Consider the 7 crystals that contain tungsten in the table below, whose volume per atom and density have been obtained from HSE03 calculations run in the unnamed code. The mean atomic mass in the table is not a result of the calculations but follows directly from the formula.

\begin{tabular}{lrrr}
\hline
crystal & volume per atom (Å³) & mean atomic mass (u) & density (g/cm³) \\
\hline
Ti2Pd3WGe3 (Amm2) & 15.31 & 90.75 & 9.845 \\
Ti4W5 (P-3m1) & 15.99 & 123.41 & 12.818 \\
WN (WC type) & 10.05 & 98.92 & 16.340 \\
HfW2N (Cmmm) & 14.55 & 140.04 & 15.981 \\
WMo3 (Immm) & 15.53 & 117.92 & 12.610 \\
AlWSe4 (Cmmm) & 22.40 & 87.78 & 6.508 \\
AlWO4 (Cmmm) & 9.86 & 45.80 & 7.717 \\
\hline
\end{tabular}

There is a general tendency for the mean atomic mass to be higher in crystals whose density is higher, even if not every pair follows it. WN and Ti4W5 go against this tendency. WN has the higher density (16.340 g/cm³ against 12.818 g/cm³), yet its mean atomic mass is lower: 98.92 u against 123.41 u.

Why is Ti4W5 less dense than WN when its atoms are heavier? The answer is the room those atoms take up. With a volume per atom of 15.99 Å³, against 10.05 Å³ for WN, the denominator in mean atomic mass over volume per atom grows by more than the numerator, and the density of Ti4W5 comes out lower. The density ranges from 6.508 g/cm³ for AlWSe4 up to 16.340 g/cm³ for WN.